**Computed density and mean nearest-neighbour distance of crystals of space group Amm2**

For 9 crystals of space group Amm2, the density and mean nearest-neighbour distance given below were calculated with PET-OMat-S using UPET. The mean atomic mass is not a result of the calculations. It follows from the formula.

```json
[
  {"crystal": "InAu2", "density (g/cm³)": 13.918, "mean atomic mass (u)": 169.59, "mean nearest-neighbour distance (Å)": 2.8770},
  {"crystal": "MnFeNi3Pd3", "density (g/cm³)": 9.602, "mean atomic mass (u)": 75.77, "mean nearest-neighbour distance (Å)": 2.5862},
  {"crystal": "V2Co4SiGe3", "density (g/cm³)": 7.208, "mean atomic mass (u)": 58.36, "mean nearest-neighbour distance (Å)": 2.3434},
  {"crystal": "SrZrGa2Pb2", "density (g/cm³)": 7.433, "mean atomic mass (u)": 122.11, "mean nearest-neighbour distance (Å)": 2.9680},
  {"crystal": "Hg4TeSeS2", "density (g/cm³)": 7.340, "mean atomic mass (u)": 134.13, "mean nearest-neighbour distance (Å)": 2.6601},
  {"crystal": "Si7C", "density (g/cm³)": 2.462, "mean atomic mass (u)": 26.08, "mean nearest-neighbour distance (Å)": 2.1483},
  {"crystal": "MgZnSn4O10", "density (g/cm³)": 5.533, "mean atomic mass (u)": 45.28, "mean nearest-neighbour distance (Å)": 2.0401},
  {"crystal": "TaRe2Mo2P5", "density (g/cm³)": 10.201, "mean atomic mass (u)": 90.01, "mean nearest-neighbour distance (Å)": 2.4593},
  {"crystal": "TiNbAl3NiRu4", "density (g/cm³)": 8.051, "mean atomic mass (u)": 68.47, "mean nearest-neighbour distance (Å)": 2.5789}
]
```

Comparing any two crystals, the one with the higher mean atomic mass usually has the higher density too. For Hg4TeSeS2 and MnFeNi3Pd3, the mean atomic mass is 134.13 u and 75.77 u, and the density is 7.340 g/cm³ and 9.602 g/cm³. Here the crystal with the higher mean atomic mass has the lower density, against the tendency. More room per atom makes Hg4TeSeS2 less dense than MnFeNi3Pd3. The volume per atom is 30.346 Å³ for Hg4TeSeS2 and 13.102 Å³ for MnFeNi3Pd3, and this more than offsets the higher mean atomic mass of Hg4TeSeS2. The density ranges from 2.462 g/cm³ for Si7C to 13.918 g/cm³ for InAu2.

Some of the crystals here exist only on paper. Calculations of this type do not decide whether they can be made.